Bulk modulus and lattice parameter c across crystals of space group P4_2/nmc, as calculated

The bulk modulus and lattice parameter c shown for these 8 crystals of space group P4_2/nmc are calculated values, obtained with rVV10 in the unnamed plane-wave code. The mean atomic mass column is read off the formula, not computed in the runs.

```
crystal  bulk modulus (GPa)   c (Å)  mean atomic mass (u)
SiS2                     37  11.030                 30.74
GeS2                     35  10.882                 45.58
SnS2                     31  10.762                 60.94
MgI2                     15  12.614                 92.70
CuI2                     23  12.102                105.78
ZnI2                     19  12.372                106.39
CdI2                     17  12.502                122.07
HgI2                     17  12.276                151.46
```

In most rows, lattice parameter c and bulk modulus pull in opposite directions: a larger lattice parameter c usually comes with a lower bulk modulus. SiS2 and SnS2 do not fit the pattern. The lattice parameter c of SiS2, 11.030 Å, is larger than that of SnS2, 10.762 Å, but its bulk modulus is higher: 37 GPa versus 31 GPa. The highest bulk modulus in the table belongs to SiS2, at 37 GPa, and the lowest bulk modulus to MgI2, at 15 GPa. The 3 crystals that contain sulfur have a mean bulk modulus of 34 GPa, against 18 GPa for the rest.